The table below covers 9 vanadium-doped crystals that contain oxygen. For each one it gives the substitution energy, change in volume per atom and maximum gap near the Fermi level as I computed them with PBEsol in VASP 6.6.1.

```
crystal,crystal structure,defect,substitution energy (eV),change in volume (%),max. gap near the Fermi level (eV)
Li2WO4,spinel,"V-doped, cell of 28 atoms",1.63,-1.9,3.8
Li4GeO4,Cmcm,"V-doped, cell of 36 atoms",-1.20,0.3,3.5
BPO4,I-4,"V-doped, cell of 30 atoms",0.22,4.9,3.4
K3Mo2IO7,P6_3/mmc,"V-doped, cell of 26 atoms",0.68,-1.4,3.0
Zr3HfO8,Pmm2,"V-doped, cell of 24 atoms",4.00,-0.6,2.1
Ba2HfTiO6,Fm-3m,"V-doped, cell of 40 atoms",2.51,-0.6,1.7
SrTiO3,cubic perovskite,"V-doped, cell of 40 atoms",2.20,-0.7,1.4
Hf2SiSnO8,I-4m2,"V-doped, cell of 24 atoms",5.39,-2.7,1.3
Zr3GeO8,I-42m,"V-doped, cell of 24 atoms",4.92,-3.2,1.1
```

The change in volume per atom ranges from -3.2 % for V-doped Zr3GeO8 up to 4.9 % for V-doped BPO4. The change in volume per atom and the substitution energy run against each other fairly well: a larger change in volume per atom mostly means a lower substitution energy, with some exceptions. One case that doesn't fit is V-doped Zr3HfO8 compared with V-doped Li2WO4. The change in volume per atom of V-doped Zr3HfO8 is -0.6 % and that of V-doped Li2WO4 is -1.9 %, but the substitution energy of V-doped Zr3HfO8 (4.00 eV) is higher than the 1.63 eV of V-doped Li2WO4.